For 18 crystals of space group R3m that contain oxygen, the volume per atom, band gap and formation energy were calculated with PBEsol, using VASP. The table collects the results.

```
crystal,volume per atom (Å³),band gap (eV),formation energy (eV/atom)
SrGeCO,18.2,0.0,0.17
Be2SeSO2,11.8,0.0,-0.68
Na2Li2TeO,19.0,1.0,-1.02
KIO3,17.0,2.1,-1.10
MgHgO2,14.4,0.0,-1.42
AlAgO2,12.3,0.0,-1.60
Cr3Fe2O8,10.4,0.0,-1.68
Ca2SeSO2,18.6,0.0,-1.73
Mn3PO7,11.5,0.0,-1.80
TiSnPb2O6,13.0,2.6,-1.95
YCuSO,15.8,1.0,-1.95
HfSnPb2O6,13.9,3.0,-2.13
SrAlInO4,13.3,1.7,-2.35
LuGaO3,12.7,1.3,-2.38
Sc2Zn3O6,12.1,2.0,-2.39
HfTiPb2O6,13.1,2.5,-2.53
BaSr2TiCrO8,14.8,1.5,-2.80
CaTiO2F2,11.1,2.8,-3.32
```

There is a tendency for the band gap to be smaller in crystals whose formation energy is higher. KIO3 and YCuSO go against the tendency. With -1.10 eV/atom against -1.95 eV/atom, the formation energy of KIO3 is higher, while its band gap, 2.1 eV, is larger than that of YCuSO, 1.0 eV. Among the 4 crystals that contain titanium, the mean formation energy is -2.65 eV/atom. The other crystals give a mean of -1.58 eV/atom.